The table below lists the lattice parameter a, minimum optical phonon frequency and band gap of 9 crystals of space group P6_3mc, calculated with HSE06 in the unnamed plane-wave code.

```
crystal	a (Å)	min. optical phonon at Γ (cm⁻¹)	band gap (eV)
ZnS	3.836	33.8	3.31
SiC	3.074	146.4	2.92
YGaCO	3.464	88.7	2.49
YAlCO	3.433	106.9	2.23
ZnTe	4.342	26.7	2.17
YScCO	3.536	81.5	2.16
YInCO	3.590	61.8	1.99
SiGe	3.921	54.1	1.06
SiSn	4.245	38.3	0.94
```

Crystals with a higher minimum optical phonon frequency mostly have a smaller lattice parameter a, though not in every case. Compare SiGe with ZnS. The minimum optical phonon frequency of SiGe is higher (54.1 cm⁻¹ against 33.8 cm⁻¹), yet its lattice parameter a (3.921 Å) is larger than that of ZnS (3.836 Å). Of all entries, SiC has the highest minimum optical phonon frequency at 146.4 cm⁻¹, while ZnTe has the lowest at 26.7 cm⁻¹. Splitting the table, the 5 crystals that contain carbon average 97.1 cm⁻¹ in minimum optical phonon frequency, while the remaining ones average 38.2 cm⁻¹. Not all of these crystals are known to be makeable. Calculations of this kind do not settle the question, and some exist only on paper.